## Crystals of space group I4/mmm: basal-plane phonon-limited resistivity at 300 K and basal-plane product of resistivity and mean free path

Using PBEsol in the unnamed plane-wave code, basal-plane phonon-limited resistivity at 300 K and basal-plane product of resistivity and mean free path were calculated for 10 crystals of space group I4/mmm, and the table gives the results.

\begin{tabular}{lrr}
\hline
crystal & basal-plane phonon-limited resistivity at 300 K (μΩ cm) & basal-plane product of resistivity and mean free path (×10⁻¹⁶ Ω m²) \\
\hline
AgPt3 & 15.62 & 6.569 \\
V2Sn & 20.66 & 13.006 \\
CaCu2Si2 & 9.63 & 13.775 \\
Pt3Mo & 11.59 & 7.427 \\
HfNi2Si2 & 15.23 & 11.796 \\
LaRu2Si2 & 24.54 & 23.523 \\
CaNi2P2 & 16.51 & 13.710 \\
Na2PdH2 & 12.54 & 35.298 \\
YAu2 & 11.09 & 16.452 \\
ZrTa2C3 & 20.88 & 9.350 \\
\hline
\end{tabular}

Of the crystals in the table, LaRu2Si2 has the highest basal-plane phonon-limited resistivity at 300 K, 24.54 μΩ cm, and CaCu2Si2 the lowest basal-plane phonon-limited resistivity at 300 K, 9.63 μΩ cm. Comparing the basal-plane phonon-limited resistivity at 300 K with the basal-plane product of resistivity and mean free path row by row gives no clear pattern.